**Crystals that contain bromine: density, formation energy, volume per atom and maximum atomic spin moment**

For 7 crystals that contain bromine, the table gives density, formation energy, volume per atom and maximum atomic spin moment as calculated with optB88-vdW in SIESTA.

```
crystal     structure  density (g/cm³)  formation energy (eV/atom)  volume per atom (Å³)  max. spin moment of an atom (μB)
Ni2SBr2O         Pmm2            4.906                      -0.727                18.350                              0.35
Mn2PBr           P3m1            4.241                      -0.257                21.608                              3.61
Mn2AsBr          P3m1            4.833                      -0.166                22.734                              3.67
Mn2SbBr          P3m1            5.303                      -0.013                24.387                              3.41
Ti2Br3Cl3          Pm            3.547                      -1.848                25.850                              0.00
Ti2IBr2Cl3         Pm            3.699                      -1.783                27.431                              0.00
Ti2I2BrCl3         Pm            3.809                      -1.716                29.197                              0.00
```

Density and formation energy tend to rise together, with a higher density mostly paired with a higher formation energy. Exceptions exist. For Ni2SBr2O, the density is 4.906 g/cm³ and the formation energy -0.727 eV/atom, for Mn2PBr they are 4.241 g/cm³ and -0.257 eV/atom, so the density of Ni2SBr2O is higher while its formation energy is lower.

At 5.303 g/cm³, the density of Mn2SbBr is the highest in the table. At 3.547 g/cm³, that of Ti2Br3Cl3 is the lowest. The series Mn2PBr 4.241 g/cm³, Mn2AsBr 4.833 g/cm³, Mn2SbBr 5.303 g/cm³ replaces one element by the next in its group, and each step raises the density. The 3 crystals that contain chlorine have a mean density of 3.685 g/cm³, the others one of 4.821 g/cm³.